Comparing surface energy, mean nearest-neighbour distance and density of states near the Fermi level across films that contain scandium

The table below gives the surface energy, mean nearest-neighbour distance and density of states near the Fermi level for 12 films that contain scandium. All numbers come from r2SCAN calculations run in VASP.

```
crystal          crystal structure    film  surface energy (J/m²)  mean nearest-neighbour distance (Å)  DOS within 0.2 eV of the Fermi level (states/eV per atom)
ScSn3(0001)               P6_3/mmc  11.3 Å                  0.402                                3.118                                                       0.68
ScCu2IN2(11-20)              P-6m2   9.7 Å                  0.421                                2.105                                                       0.62
Mg2Sc(10-10)              P6_3/mmc   5.5 Å                  0.914                                3.114                                                       1.27
ScInAu2(110)               Heusler   4.7 Å                  0.967                                2.831                                                       0.65
ScS(110)                 rock salt   7.3 Å                  1.115                                2.539                                                       0.56
LaScGe(100)                 I4/mmm   8.6 Å                  1.179                                2.931                                                       1.34
LiSc2Pt(110)               Heusler   4.6 Å                  1.265                                2.693                                                       1.28
ScZn(110)                CsCl type  11.7 Å                  1.446                                2.859                                                       0.89
MgSc2Ga2(100)               P4/mbm   3.6 Å                  1.524                                2.766                                                       1.14
Sc2AlSi2(100)               P4/mbm  16.4 Å                  1.536                                2.550                                                       0.43
ScAuSi(11-20)                P-6m2   6.3 Å                  1.560                                2.593                                                       0.46
ScTaN2(11-20)             P6_3/mmc   7.6 Å                  3.006                                2.096                                                       0.31
```

The density of states near the Fermi level ranges from 0.31 states/eV per atom for ScTaN2(11-20) to 1.34 states/eV per atom for LaScGe(100). Crystals with a larger mean nearest-neighbour distance tend to have a higher density of states near the Fermi level as well. This is a general trend and not a strict rule. Comparing ScSn3(0001) and LiSc2Pt(110) shows an exception. The mean nearest-neighbour distance is larger for ScSn3(0001) (3.118 Å) than for LiSc2Pt(110) (2.693 Å). The density of states near the Fermi level, however, is lower for ScSn3(0001) (0.68 states/eV per atom) than for LiSc2Pt(110) (1.28 states/eV per atom). ScSn3(0001) and Mg2Sc(10-10) have nearly the same mean nearest-neighbour distance, 3.118 Å and 3.114 Å. Their density of states near the Fermi level, however, is clearly different: 0.68 states/eV per atom against 1.27 states/eV per atom.